What follows are 8 point defects in crystals that contain molybdenum with their density of states near the Fermi level and defect formation energy. Every value comes from our own rev-vdW-DF2 calculations in Quantum ESPRESSO 7.5.

\begin{tabular}{lrrrr}
\hline
crystal & crystal structure & defect & DOS within 0.4 eV of the Fermi level (states/eV per atom) & defect formation energy (eV) \\
\hline
MoTeS & P3m1 & Mo vacancy (site 2 of 4), cell of 35 atoms & 0.29 & 3.731 \\
TiMoTe4 & P-6m2 & F interstitial, +1.5\% biaxial strain in the (0001) plane, cell of 25 atoms & 0.41 & -2.814 \\
TiMoSeS3 & P3m1 & Se-on-S antisite (site 1 of 6), cell of 36 atoms & 0.28 & 0.526 \\
TaMo3Se4S4 & P3m1 & Mo-on-Se antisite (site 2 of 4), cell of 36 atoms & 0.32 & 4.307 \\
TiMoSe2S2 & P3m1 & S vacancy (next to 3 Ti), cell of 23 atoms & 0.28 & 2.109 \\
Nb2Mo2Se7S & P3m1 & Se vacancy (site 4 of 7), cell of 35 atoms & 0.37 & 2.544 \\
TiMo3S8 & P-6m2 & S vacancy (site 4 of 4), cell of 35 atoms & 0.20 & 3.273 \\
Nb2WMoS8 & Pmm2 & Mo-on-S antisite (site 4 of 4), cell of 24 atoms & 0.45 & 3.792 \\
\hline
\end{tabular}

No crystal in the table has a density of states near the Fermi level above that of the Mo-on-S antisite in Nb2WMoS8 (0.45 states/eV per atom) or below that of the S vacancy in TiMo3S8 (0.20 states/eV per atom). We see no clear connection between the density of states near the Fermi level and the defect formation energy in these crystals.